All 8 films that contain tellurium in the table were calculated in CP2K 2026.2 with rev-vdW-DF2, and the ionisation energy and minimum direct gap given are the resulting values. The crystal structures were relaxed beforehand with PBEsol.

```
crystal             crystal structure    film  ionisation energy (eV)  minimum direct gap (eV)
BaAl2Te4(100)                    I422  12.7 Å                    5.45                      1.8
Cd5TeSe2S2(100)                  Imm2   6.4 Å                    5.74                      1.6
CdHgTeSe(11-20)                   R3m   6.7 Å                    5.29                      0.9
GeSnSb2Te3Se2(010)                 Cm   5.9 Å                    4.57                      0.8
GeSnTe2(010)                       Cm   4.3 Å                    4.44                      0.7
LiBiTeSe(100)                  Pmn2_1   8.9 Å                    5.00                      0.7
Ge4SnTe5(010)                      Cm   4.2 Å                    4.41                      0.5
Cu2GeTe3(100)                    Imm2   4.3 Å                    4.56                      0.5
```

Broadly speaking, crystals whose ionisation energy is higher mostly have a larger minimum direct gap too. Comparing Cd5TeSe2S2(100) and BaAl2Te4(100) shows an exception. The ionisation energy is higher for Cd5TeSe2S2(100) (5.74 eV) than for BaAl2Te4(100) (5.45 eV). The minimum direct gap, however, is smaller for Cd5TeSe2S2(100) (1.6 eV) than for BaAl2Te4(100) (1.8 eV). In this set, Ge4SnTe5(010) has the lowest ionisation energy, at 4.41 eV, and Cd5TeSe2S2(100) the highest ionisation energy, at 5.74 eV. Of the crystals in the table, 4 contain germanium. Their mean ionisation energy is 4.50 eV, while that of the others is 5.37 eV.